This page lists the maximum shift of a host atom, outward shift of the neighbours and defect formation energy of 9 point defects in crystals that contain gallium. I calculated all values with PET-OMat-S in UPET 0.3.1.

| crystal | crystal structure | defect | max. shift of a host atom (Å) | mean outward shift of neighbours (Å) | defect formation energy (eV) |
|---|---|---|---|---|---|
| Al2GaN3 | Cmc2_1 | Ga-on-N antisite (next to 1 Al and 3 Ga), cell of 24 atoms | 0.43 | 0.3 | 7.96 |
| GaBAsP | R3m | Ga-on-As antisite, cell of 28 atoms | 0.37 | 0.0 | 0.77 |
| Al3GaBiAs3 | R3m | Ga vacancy, cell of 31 atoms | 0.27 | -0.2 | 2.62 |
| AlGa4InAs6 | P3m1 | Al-on-As antisite (site 3 of 6), cell of 36 atoms | 0.24 | 0.0 | 2.23 |
| Al2Ga3SbAs4 | R3m | Sb-on-As antisite (site 4 of 4), cell of 30 atoms | 0.15 | 0.1 | 0.75 |
| Ga5InAs6 | P3m1 | In-on-Ga antisite (site 3 of 5), cell of 36 atoms | 0.14 | 0.1 | 0.28 |
| GaInAs2 | Cm | In-on-Ga antisite (site 1 of 3), cell of 24 atoms | 0.14 | 0.1 | 0.28 |
| Ga2In2As3P | Fmm2 | As-on-P antisite, −1% biaxial strain in the (010) plane, cell of 32 atoms | 0.08 | 0.1 | 0.16 |
| GaFe3Co4 | P4/mmm | Fe vacancy (site 3 of 3), cell of 31 atoms | 0.04 | 0.0 | 2.07 |

On the whole, defect formation energy rises with maximum shift of a host atom in this table, with some exceptions. One case against the trend: for the In-on-Ga antisite in Ga5InAs6 the maximum shift of a host atom is 0.14 Å and the defect formation energy is 0.28 eV, for the Fe vacancy in GaFe3Co4 the maximum shift of a host atom is 0.04 Å and the defect formation energy is 2.07 eV. The larger maximum shift of a host atom here comes with the lower defect formation energy. The Ga-on-As antisite in GaBAsP and the Al-on-As antisite in AlGa4InAs6 likewise do not fit. Of the two, the Ga-on-As antisite in GaBAsP has the larger maximum shift of a host atom, 0.37 Å as opposed to 0.24 Å, yet I get a defect formation energy of 0.77 eV for the Ga-on-As antisite in GaBAsP, which is lower than the 2.23 eV of the Al-on-As antisite in AlGa4InAs6. For the crystals that contain aluminium, 4 in all, the defect formation energy averages 3.39 eV. For the remaining ones it averages 0.71 eV. Of all entries, the Ga-on-N antisite in Al2GaN3 has the highest defect formation energy, at 7.96 eV, and the As-on-P antisite in Ga2In2As3P has the lowest, at 0.16 eV. The defect energies assume neutral defects and atoms taken from or given to the pure elements.